**Crystals that contain arsenic: mean nearest-neighbour distance, elastic constant C33 and formation energy**

Below are mean nearest-neighbour distance, elastic constant C33 and formation energy for 11 crystals that contain arsenic. The values come from PET-OMAD-S calculations run in UPET.

```
crystal      structure  mean nearest-neighbour distance (Å)  C33 (GPa)  formation energy (eV/atom)
B3AsPN            P3m1                                 1.80      466.7                       -0.10
WSiAs           P4/nmm                                 2.56      331.2                       -0.17
Re5As4            I4/m                                 2.49      272.1                        0.16
Al2InAsN2        I-4m2                                 2.07      162.7                       -0.43
Al4Ga3As2P5        R3m                                 2.38      150.6                       -0.47
In5As2P3           R3m                                 2.57      110.8                       -0.20
Ga3In2SbAs4        R3m                                 2.51      108.0                       -0.21
In4SbAs2P          R3m                                 2.63       97.2                       -0.14
In7Sb5As2          R3m                                 2.75       81.3                       -0.09
SrMg2AsP          P4mm                                 2.63       62.0                       -0.83
AgSnAs        P4_2/mmc                                 2.62       52.0                        0.25
```

Crystals with a larger mean nearest-neighbour distance mostly have a lower elastic constant C33. WSiAs and Al4Ga3As2P5 go against this. WSiAs has the larger mean nearest-neighbour distance (2.56 Å against 2.38 Å), yet its elastic constant C33 is higher: 331.2 GPa against 150.6 GPa. Of all entries, B3AsPN shows the highest elastic constant C33 (466.7 GPa) and AgSnAs the lowest (52.0 GPa). Some of these crystals exist only on paper. Calculations like these cannot tell which of them can be made.